Crystals of space group P6/mmm compared by maximum zone-centre phonon frequency without LO shift, mean nearest-neighbour distance and density

Calculations with rev-vdW-DF2 in CP2K provide the maximum zone-centre phonon frequency without LO shift, mean nearest-neighbour distance and density of the 11 crystals of space group P6/mmm shown in the table below.

\begin{tabular}{lrrr}
\hline
crystal & max. phonon at Γ, no LO shift (cm⁻¹) & mean nearest-neighbour distance (Å) & density (g/cm³) \\
\hline
TiB2 & 877.4 & 1.9552 & 4.525 \\
LaYAl4Rh6 & 423.6 & 2.6108 & 7.617 \\
LaYGa4Rh6 & 313.2 & 2.6256 & 8.902 \\
Nb & 190.7 & 2.6770 & 8.381 \\
Ti & 213.8 & 2.6878 & 4.735 \\
Ta & 149.7 & 2.7166 & 16.380 \\
LaGa2 & 247.0 & 2.7758 & 6.449 \\
BaGa2 & 188.2 & 2.9158 & 5.279 \\
Zr & 143.8 & 2.9861 & 6.583 \\
LaAg2 & 145.1 & 2.9877 & 7.956 \\
BaSn5 & 119.4 & 3.2195 & 6.421 \\
\hline
\end{tabular}

A higher maximum zone-centre phonon frequency without LO shift is, for the most part, accompanied by a smaller mean nearest-neighbour distance. LaGa2 departs from this trend. Its maximum zone-centre phonon frequency without LO shift is higher than that of Nb (247.0 cm⁻¹ against 190.7 cm⁻¹), yet its mean nearest-neighbour distance is larger (2.7758 Å against 2.6770 Å). At the extremes of the table are TiB2, whose maximum zone-centre phonon frequency without LO shift of 877.4 cm⁻¹ is the highest maximum zone-centre phonon frequency without LO shift listed, and BaSn5, whose maximum zone-centre phonon frequency without LO shift of 119.4 cm⁻¹ is the lowest maximum zone-centre phonon frequency without LO shift.